For 9 crystals that contain titanium, we calculated the minimum optical phonon frequency, maximum zone-centre phonon frequency without LO shift, effective electron mass and band gap with PBE, using VASP, and gathered the results in the table.

| crystal | structure | min. optical phonon at Γ (cm⁻¹) | max. phonon at Γ, no LO shift (cm⁻¹) | electron mass (mₑ) | band gap (eV) |
|---|---|---|---|---|---|
| Mg2ZrTiO6 | P4/mmm | -302 | 871.67 | 0.27 | 1.0 |
| SrMgHfTiO6 | Pmmm | -247 | 839.22 | 0.42 | 2.0 |
| LaTiAlSnO6 | F-43m | -146 | 776.82 | 1.50 | 2.0 |
| Hf3TiO8 | P-43m | 93 | 719.90 | 2.22 | 3.4 |
| TiO2 | Pa-3 | -255 | 649.25 | 0.81 | 1.4 |
| SrTiAl2O6 | R32 | -317 | 793.60 | 1.35 | 1.9 |
| HfTiO4 | I-4m2 | -140 | 660.26 | 0.82 | 2.2 |
| Hf3TiO8 | I-42m | 52 | 727.08 | 3.01 | 3.3 |
| Ti3CO8 | P3m1 | -159 | 1112.97 | 1.31 | 2.7 |

Of all the crystals here, Hf3TiO8 (I-42m) has the largest effective electron mass (3.01 mₑ) and Mg2ZrTiO6 the smallest (0.27 mₑ). Crystals with a larger band gap tend to have a larger effective electron mass as well, though not in every case. The trend does not hold for HfTiO4 and SrTiAl2O6. With 2.2 eV against 1.9 eV, HfTiO4 is the one whose band gap is larger, but its effective electron mass is smaller (0.82 mₑ against 1.35 mₑ). Imaginary phonon frequencies are written as negative values in the table below. Any such value is a sign that the structure cannot stay stable in this form.